The table below lists the formation energy, density, mean nearest-neighbour distance and density of states near the Fermi level of 6 crystals of space group Amm2 that contain phosphorus, all calculated with PBE in Quantum ESPRESSO 7.5.

```
crystal	formation energy (eV/atom)	density (g/cm³)	mean nearest-neighbour distance (Å)	DOS within 0.2 eV of the Fermi level (states/eV per atom)
AlB3SbP3	0.153	3.73	2.08	0.166
AlB3Sb2P2	0.180	4.45	2.14	0.155
Ta2Nb3P5	-1.000	8.27	2.54	0.196
Au2PbSbP	0.015	9.41	2.52	0.393
Au2PbBiP	0.118	9.68	2.54	0.429
Au2PbAsP	-0.068	10.02	2.48	0.356
```

The mean nearest-neighbour distance rises steadily along Au2PbAsP 2.48 Å, Au2PbSbP 2.52 Å, Au2PbBiP 2.54 Å, where one element moves down its group of the periodic table. In general, the mean nearest-neighbour distance and the density of states near the Fermi level go up together, although not in every case. One case that goes against this is Ta2Nb3P5 compared with Au2PbSbP. With a mean nearest-neighbour distance of 2.54 Å against 2.52 Å, Ta2Nb3P5 has the larger mean nearest-neighbour distance, but its density of states near the Fermi level of 0.196 states/eV per atom is lower than the 0.393 states/eV per atom of Au2PbSbP.